# Calculated volume per atom and extinction coefficient at 193 nm of crystals of three elements

The table below lists the volume per atom and extinction coefficient at 193 nm of 9 crystals of three elements, calculated with r2SCAN in VASP.

\begin{tabular}{lrr}
\hline
crystal & volume per atom (Å³) & extinction coefficient at 193 nm \\
\hline
ScAgO2 (R-3m) & 13.9 & 1.068 \\
Ta2PdO6 (P4\_2/mnm) & 12.0 & 1.100 \\
CaNbO3 (R-3c) & 12.4 & 1.390 \\
Mg3ZnS4 (P-43m) & 21.8 & 1.412 \\
CdWSe4 (Pnc2) & 23.6 & 1.436 \\
ZnPb3Se4 (Pm-3m) & 27.2 & 1.601 \\
ZnPbSe2 (P4/mmm) & 24.6 & 1.728 \\
Lu3ScSb4 (Pm-3m) & 27.4 & 2.001 \\
CdGeP2 (P-4m2) & 22.5 & 2.709 \\
\hline
\end{tabular}

The highest extinction coefficient at 193 nm in the table belongs to CdGeP2 (2.709), the lowest to ScAgO2 (1.068). There is a general tendency for the extinction coefficient at 193 nm to be higher in crystals with a larger volume per atom. One departure from the trend concerns ZnPb3Se4 and CdGeP2. With a volume per atom of 27.2 Å³, ZnPb3Se4 lies above CdGeP2 at 22.5 Å³, but its extinction coefficient at 193 nm, 1.601, is lower than that of CdGeP2, 2.709. For the 3 crystals that contain oxygen, the extinction coefficient at 193 nm averages 1.186. The corresponding figure for the other crystals is 1.815.